For 7 crystals that contain silver, the Grüneisen parameter, heat capacity at 300 K, linear thermal expansion coefficient at 300 K and density were calculated with PBEsol using Quantum ESPRESSO 7.5, and the results are collected in the table.

```json
[
  {"crystal": "SrAg", "structure": "P4/mmm", "Grüneisen parameter at 300 K": 1.587, "isobaric heat capacity at 300 K (J/(K·mol of atoms))": 26, "linear thermal expansion at 300 K (×10⁻⁶/K)": 23.66, "density (g/cm³)": 5.732},
  {"crystal": "Li2AgSn", "structure": "F-43m", "Grüneisen parameter at 300 K": 1.583, "isobaric heat capacity at 300 K (J/(K·mol of atoms))": 24, "linear thermal expansion at 300 K (×10⁻⁶/K)": 21.22, "density (g/cm³)": 5.905},
  {"crystal": "Mg4Ag4Sb3As", "structure": "P-43m", "Grüneisen parameter at 300 K": 1.902, "isobaric heat capacity at 300 K (J/(K·mol of atoms))": 25, "linear thermal expansion at 300 K (×10⁻⁶/K)": 16.70, "density (g/cm³)": 6.117},
  {"crystal": "Mg2AgAu", "structure": "P4/mmm", "Grüneisen parameter at 300 K": 2.153, "isobaric heat capacity at 300 K (J/(K·mol of atoms))": 25, "linear thermal expansion at 300 K (×10⁻⁶/K)": 19.52, "density (g/cm³)": 8.437},
  {"crystal": "TlAgTe", "structure": "Pnma", "Grüneisen parameter at 300 K": 2.029, "isobaric heat capacity at 300 K (J/(K·mol of atoms))": 26, "linear thermal expansion at 300 K (×10⁻⁶/K)": 22.41, "density (g/cm³)": 9.047},
  {"crystal": "Ag3Rh", "structure": "Cu3Au type", "Grüneisen parameter at 300 K": 2.334, "isobaric heat capacity at 300 K (J/(K·mol of atoms))": 25, "linear thermal expansion at 300 K (×10⁻⁶/K)": 13.35, "density (g/cm³)": 11.191},
  {"crystal": "AgPt", "structure": "P4/mmm", "Grüneisen parameter at 300 K": 2.576, "isobaric heat capacity at 300 K (J/(K·mol of atoms))": 25, "linear thermal expansion at 300 K (×10⁻⁶/K)": 11.69, "density (g/cm³)": 15.993}
]
```

On the whole, the density was higher where the Grüneisen parameter was larger, although the tendency was not strict. Comparing SrAg with Li2AgSn went against the tendency: the Grüneisen parameter of SrAg was larger (1.587 against 1.583), yet its density was lower (5.732 g/cm³ against 5.905 g/cm³). The highest density in the table was found for AgPt (15.993 g/cm³), the lowest density for SrAg (5.732 g/cm³).